## Calculated Poisson's ratio and mean nearest-neighbour distance for crystals of space group Cm

The Poisson's ratio and mean nearest-neighbour distance of 8 crystals of space group Cm are tabulated below. I obtained them from calculations with PET-OMat-S+D3(BJ), carried out in UPET.

| crystal | Poisson's ratio | mean nearest-neighbour distance (Å) |
|---|---|---|
| Ga3In5S8 | 0.253 | 2.42 |
| Al3In3As2P4 | 0.287 | 2.42 |
| Sb2Te2Se | 0.280 | 2.95 |
| Mo2TeSe3 | 0.251 | 2.56 |
| Al2InSb2As | 0.290 | 2.57 |
| Sb4Te3S3 | 0.279 | 2.80 |
| In5As4P | 0.296 | 2.61 |
| Sn5Se7S3 | 0.275 | 2.66 |

I see no clear relation between Poisson's ratio and mean nearest-neighbour distance in this table.